## Crystals that contain aluminium: volume per atom, band gap and effective hole mass

Listed are 16 crystals that contain aluminium. For each, volume per atom, band gap and effective hole mass were calculated with SCAN, using VASP.

| crystal | structure | volume per atom (Å³) | band gap (eV) | hole mass (mₑ) |
|---|---|---|---|---|
| LuScAl2Se6 | P2_1/c | 23.15 | 0.808 | 0.429 |
| LaMgAlO4 | I4mm | 11.93 | 3.183 | 2.033 |
| Al2InAs3 | I-4m2 | 24.46 | 1.462 | 0.200 |
| Al6As3P2N | P31m | 19.34 | 1.287 | 0.342 |
| Al2GaInN4 | Pm | 11.84 | 2.073 | 0.606 |
| Al2InAsP2 | I-4m2 | 22.77 | 1.813 | 0.277 |
| ScAl3O6 | Cm | 9.60 | 4.886 | 2.229 |
| Al6Sb3As2P | P31m | 25.52 | 0.676 | 0.261 |
| Al2BAsP2 | I-4m2 | 18.00 | 1.016 | 0.306 |
| LuTa2AlO8 | P2 | 11.22 | 4.182 | 1.767 |
| AlB3N4 | P-4m2 | 6.89 | 3.900 | 0.831 |
| Al2InP3 | I-4m2 | 21.97 | 1.872 | 0.317 |
| Al3BN4 | Cm | 9.24 | 4.529 | 0.814 |
| MgAl2SnO6 | R32 | 9.43 | 2.208 | 0.738 |
| YAlN2 | R-3m | 11.37 | 1.062 | 0.456 |
| Al3BiO6 | R3 | 9.92 | 3.056 | 1.703 |

Volume per atom and effective hole mass tend to move in opposite directions across the table. One exception: volume per atom is 11.93 Å³ for LaMgAlO4 and 9.43 Å³ for MgAl2SnO6, while effective hole mass is 2.033 mₑ for LaMgAlO4 and 0.738 mₑ for MgAl2SnO6, so the effective hole mass of LaMgAlO4 is larger despite its larger volume per atom.

Mean volume per atom: 22.02 Å³ for the 5 crystals that contain arsenic, 12.41 Å³ for the rest. Of all entries, Al6Sb3As2P has the largest volume per atom, at 25.52 Å³, and AlB3N4 the smallest, at 6.89 Å³.